## Calculated Fermi velocity, net spin moment per atom and density of states near the Fermi level for crystals that contain nickel

Calculated values only: Fermi velocity, net spin moment per atom and density of states near the Fermi level of 15 crystals that contain nickel, obtained with VASP 6.6.1 at the PBEsol level. Before these calculations, all structures had been relaxed using PBE.

| crystal | structure | mean Fermi velocity (×10⁵ m/s) | net moment per atom (μB) | DOS within 0.2 eV of the Fermi level (states/eV per atom) |
|---|---|---|---|---|
| TiAl2Ni | I4/mmm | 2.160 | 0.1 | 1.07 |
| Ni2AuIr | Pmmm | 2.024 | 0.2 | 1.51 |
| CrNi3 | R-3m | 2.365 | 0.2 | 1.55 |
| GaNi2Ru | Heusler | 1.534 | 0.3 | 1.47 |
| TaCo2Ni | Pmm2 | 2.684 | 0.5 | 0.87 |
| CoNiRu | P3m1 | 2.868 | 0.6 | 1.48 |
| BeFeNi2 | P4/mmm | 4.071 | 0.8 | 0.54 |
| MnAlNiSn | F-43m | 2.995 | 0.9 | 0.69 |
| MnAlNiPd | P4mm | 4.866 | 1.1 | 0.54 |
| MnCo2Ni | Pmm2 | 1.794 | 1.4 | 1.53 |
| FeCoNiPt | Pmmm | 3.553 | 1.4 | 0.76 |
| Fe2NiPt | P2/m | 3.072 | 1.6 | 0.90 |
| FeNi | R-3m | 3.409 | 1.6 | 0.92 |
| FeCo2Ni | C2/m | 2.635 | 1.6 | 1.09 |
| Fe2Ni | P-3m1 | 2.576 | 2.0 | 1.27 |

Crystals with a higher density of states near the Fermi level mostly have a lower Fermi velocity, though not in every case. Not every pair fits. CrNi3 has 1.55 states/eV per atom for the density of states near the Fermi level and GaNi2Ru has 1.47 states/eV per atom, but the Fermi velocity of CrNi3 (2.365 ×10⁵ m/s) is higher than that of GaNi2Ru (1.534 ×10⁵ m/s). Compare CoNiRu with TiAl2Ni as well. The density of states near the Fermi level of CoNiRu is higher (1.48 states/eV per atom vs 1.07 states/eV per atom), while the Fermi velocity of CoNiRu is higher (2.868 ×10⁵ m/s vs 2.160 ×10⁵ m/s).